We calculated the mean nearest-neighbour distance, density and formation energy for 12 crystals that contain zinc using PET-OMat-S in UPET, and the results are gathered in the table.

```
crystal      structure  mean nearest-neighbour distance (Å)  density (g/cm³)  formation energy (eV/atom)
ZnFeNiAg          Pmm2                                2.591              8.8                      0.1417
ZnCd2WN4            Pc                                2.006              7.5                     -0.1100
LaZn2SnAs       P4/nmm                                2.759              6.8                     -0.4759
ZnRuB4            Pmm2                                1.897              6.3                      0.2193
Ca2ZnBi2          Ibam                                2.970              6.1                     -0.6029
ZnCdHg2S4         P3m1                                2.498              5.9                     -0.4005
MgZn2Cd3Te6       P3m1                                2.774              5.2                     -0.5186
Mg2Zn5Te6S         R3m                                2.637              4.7                     -0.5920
ZnIn2S4         spinel                                2.472              4.5                     -0.6240
Li2Zn2AsP          R3m                                2.515              4.1                     -0.5413
MnZnS2              Cm                                2.373              3.6                     -0.6835
Mg2Zn2SeS3          P1                                2.410              3.3                     -1.0668
```

Of all entries, ZnFeNiAg has the highest density (8.8 g/cm³) and Mg2Zn2SeS3 has the lowest density (3.3 g/cm³). Looking down the table, you will see that a higher density mostly comes with a higher formation energy, although not in every case. Compare ZnRuB4 with ZnCd2WN4. The formation energy is 0.2193 eV/atom for ZnRuB4 and -0.1100 eV/atom for ZnCd2WN4, so ZnRuB4 has the higher formation energy. Even so, its density is lower: 6.3 g/cm³ against 7.5 g/cm³. If you separate out the 5 crystals that contain sulfur, their mean density comes to 4.4 g/cm³. The remaining crystals have a mean of 6.4 g/cm³.